## Band gap and lattice parameter c of crystals of space group I-42d

Calculated band gap and lattice parameter c of 12 crystals of space group I-42d (rSCAN, GPAW).

```
crystal  band gap (eV)    c (Å)
GaAuS2           0.345  10.6286
GaCuSe2          0.539  11.1110
GaCuTe2          0.734  12.0051
GaCuS2           1.180  10.5445
AgGaS2           1.474  10.4391
CuBSe2           1.721   9.6635
GeSe2            1.952   9.5394
CuBS2            1.959   9.0310
GeS2             2.923   9.0338
SiS2             3.492   8.7005
LiGaS2           3.541  10.3093
LiAlS2           4.003  10.1928
```

Of all entries, LiAlS2 has the largest band gap and GaAuS2 the smallest band gap, at 4.003 eV and 0.345 eV. On the whole, the band gap is smaller where the lattice parameter c is larger. LiAlS2 is an exception: its lattice parameter c is larger than that of CuBS2 (10.1928 Å against 9.0310 Å), yet its band gap is larger (4.003 eV against 1.959 eV). Averaged over the 6 crystals that contain gallium, the band gap is 1.302 eV. Over the others it is 2.675 eV.